For 15 crystals of three elements, the bulk modulus, Young's modulus and elastic constant C11 were calculated at the PET-MAD-S 1.6 level in UPET. The results are tabulated below.

| crystal | structure | bulk modulus (GPa) | Young's modulus (GPa) | C11 (GPa) |
|---|---|---|---|---|
| Si3SnSe8 | P-4 | 23.0 | 32.67 | 41 |
| BaLiBi | P-6m2 | 24.4 | 46.06 | 55 |
| Ga2TeSe2 | I4_1md | 25.6 | 45.16 | 59 |
| Na2CdGe | F-43m | 32.6 | 45.36 | 48 |
| GaIn2Sb3 | P3m1 | 44.3 | 59.47 | 79 |
| Al2CdCu | P-3m1 | 71.1 | 76.60 | 136 |
| LiIn2Pd | Heusler | 71.5 | 79.23 | 85 |
| Sn2SN | P4/mmm | 73.3 | 97.13 | 123 |
| Cd3Pt2Sn | R3m | 94.1 | 47.09 | 117 |
| TiAl2Cu | P3m1 | 95.1 | 96.49 | 129 |
| Cu2AgSn | Heusler | 104.1 | 68.98 | 112 |
| TaSnC2 | P6_3mc | 171.8 | 182.94 | 297 |
| SrTa3C6 | R3m | 175.0 | 106.05 | 293 |
| MoTe2O9 | P4/mmm | 189.0 | 314.99 | 555 |
| Hf3Si3N8 | R-3m | 253.7 | 394.91 | 477 |

In most cases, the crystals with the higher elastic constant C11 also showed the higher bulk modulus. The trend did not hold for Al2CdCu compared with Cu2AgSn. Although Al2CdCu had the higher elastic constant C11 (136 GPa versus 112 GPa), its bulk modulus (71.1 GPa) was lower than that of Cu2AgSn (104.1 GPa). Hf3Si3N8 came out with the highest bulk modulus, 253.7 GPa. At the other end, Si3SnSe8 gave 23.0 GPa.